Calculated maximum zone-centre phonon frequency without LO shift, minimum optical phonon frequency and density of crystals of space group Cm

For 14 crystals of space group Cm we calculated the maximum zone-centre phonon frequency without LO shift, minimum optical phonon frequency and density with SevenNet-0, running SevenNet 0.13.0, and the results are summarised below.

```
crystal,"max. phonon at Γ, no LO shift (cm⁻¹)",min. optical phonon at Γ (cm⁻¹),density (g/cm³)
MnCoB,574,116,7.7
Be3HgS4,534,49,4.2
CdSnO3,607,41,7.1
ZrHf4W3C8,648,36,12.8
InNi3Sn3,209,65,8.4
Si3Sn6Pb,396,38,5.2
ZnAl4CdO8,729,67,4.7
MgZn5O6,549,80,5.0
MgGe2PbN4,716,-89,6.2
Mg3Zn3Cd2O8,573,51,4.8
Al2GaAsP2,396,69,3.3
YSc2InO6,645,53,4.8
AlGa2BiO6,664,58,6.3
Al2Ga3Sb4As,294,51,4.8
```

ZrHf4W3C8 has the highest density in the table (12.8 g/cm³), and Al2GaAsP2 the lowest density (3.3 g/cm³). We see no obvious link between minimum optical phonon frequency and density in this set. A negative frequency in this table marks an imaginary phonon mode, and a structure with one is not stable in this form.